The maximum atomic spin moment and density of states near the Fermi level of crystals that contain zirconium from calculation

Calculated values of maximum atomic spin moment and density of states near the Fermi level for 14 crystals that contain zirconium are collected in the table. All calculations used PBE and were run in SIESTA. All structures were first relaxed with PBEsol and then used for these calculations.

```
crystal      structure  max. spin moment of an atom (μB)  DOS within 0.2 eV of the Fermi level (states/eV per atom)
Sr2ZrRuO6       P4/mmm                             0.001                                                      0.465
ZrTi2PbO6        I-42m                             0.534                                                      0.515
ZrMn2      cubic Laves                             0.843                                                      1.038
La2ZrCoO6       P4/mmm                             0.936                                                      0.110
ZrVCo4Si4         C2/m                             0.983                                                      0.586
Zr2VCN2           I4mm                             1.082                                                      0.590
Sr2ZrRuO6         I4/m                             1.333                                                      0.255
ZrHfVN3           Imm2                             1.388                                                      0.411
ZrVIrSi2         I-4m2                             1.776                                                      0.587
ZrFe2      cubic Laves                             1.777                                                      0.705
ZrTiCr2N4         Pmm2                             2.357                                                      0.261
ZrMnC            I-4m2                             2.373                                                      0.820
Zr2FePt3          R-3m                             2.561                                                      0.940
SrZrFe2O6         Imm2                             2.808                                                      0.579
```

Across the table, the maximum atomic spin moment varies without evident dependence on the density of states near the Fermi level. The density of states near the Fermi level ranges from 0.110 states/eV per atom for La2ZrCoO6 to 1.038 states/eV per atom for ZrMn2.